The table below lists ionisation energy and band gap for 14 films with (010) faces, calculated with WC in SIESTA.

```
crystal            crystal structure                    film  ionisation energy (eV)  band gap (eV)
SnSiO4(010)                        –  10 Å, O at the surface                     7.1          1.027
PbCO3(010)                      Pnma                  10.3 Å                     6.5          3.195
KNa2Cl3(010)                    Immm                  11.8 Å                     6.2          5.203
LaBO3(010)                         –   8 Å, O at the surface                     6.2          3.801
Ta3N5(010)                      Cmcm                  10.2 Å                     6.0          1.304
Al3As2P(010)                    Imm2                  17.9 Å                     5.3          0.919
ZnCu2GeSe2S2(010)             Pmn2_1                  13.2 Å                     5.1          0.658
La3B3S2O7(010)                     –   8 Å, S at the surface                     5.1          2.025
LiAg2Br3(010)                   Cmmm                   8.4 Å                     5.0          1.128
La3B3Se2O7(010)                    –  8 Å, Se at the surface                     5.0          1.644
Cd4PbS5(010)                    C2/m                   7.8 Å                     4.9          0.816
Sn2Sb2Se5(010)                    Cm                  11.8 Å                     4.6          0.665
YScO3(010)                    P2_1/m                   5.6 Å                     4.2          3.417
CaO2(010)                       C2/c                   7.1 Å                     4.0          2.648
```

I see no consistent connection between band gap and ionisation energy in these data. Of all entries, SnSiO4(010) has the highest ionisation energy, at 7.1 eV. CaO2(010) has the lowest, at 4.0 eV.